## Table of band gap, ionisation energy and electron affinity for films with (001) faces

Listed below are 12 films with (001) faces with their band gap, ionisation energy and electron affinity, calculated in GPAW at the WC level. Structural relaxation was done in advance, with PBEsol.

| crystal | crystal structure | film | band gap (eV) | ionisation energy (eV) | electron affinity (eV) |
|---|---|---|---|---|---|
| MgS(001) | rock salt | 15.5 Å | 2.824 | 5.475 | 2.651 |
| HfO2(001) | rutile | 8.0 Å | 3.263 | 5.207 | 1.944 |
| AgAsO2(001) | C2 | 18.9 Å | 2.243 | 5.170 | 2.927 |
| YNbO4(001) | P2/c | 7.9 Å | 3.550 | 7.206 | 3.656 |
| Na3PS4(001) | – | 14 Å, S at the surface | 2.372 | 5.721 | 3.349 |
| SiO2(001) | P4_32_12 | 9.1 Å | 3.316 | 7.921 | 4.605 |
| Sc2AlN3(001) | Immm | 18.3 Å | 0.597 | 3.321 | 2.724 |
| SiGeN2O(001) | P2_1 | 9.6 Å | 2.692 | 6.365 | 3.672 |
| GaCl2(001) | Pnna | 4.7 Å | 4.168 | 6.664 | 2.496 |
| MnF2(001) | rutile | 5.0 Å | 1.478 | 4.536 | 3.058 |
| BaSnPbO4(001) | – | 13 Å, Pb at the surface | 2.332 | 5.184 | 2.852 |
| ZnO(001) | rock salt | 12.8 Å | 0.801 | 5.193 | 4.392 |

Ordering the crystals by ionisation energy shows that the band gap is generally larger where the ionisation energy is higher. The tendency does not hold for Na3PS4(001) compared with HfO2(001). Although the ionisation energy of Na3PS4(001) is higher, at 5.721 eV against 5.207 eV, its band gap of 2.372 eV is smaller than the 3.263 eV of HfO2(001). Likewise, SiO2(001) has a higher ionisation energy than GaCl2(001) (7.921 eV against 6.664 eV) and still shows a smaller band gap (3.316 eV against 4.168 eV). The band gap ranges from 0.597 eV for Sc2AlN3(001) to 4.168 eV for GaCl2(001). A similar ionisation energy does not imply a similar band gap: BaSnPbO4(001) has 5.184 eV and 2.332 eV, ZnO(001) has 5.193 eV and 0.801 eV.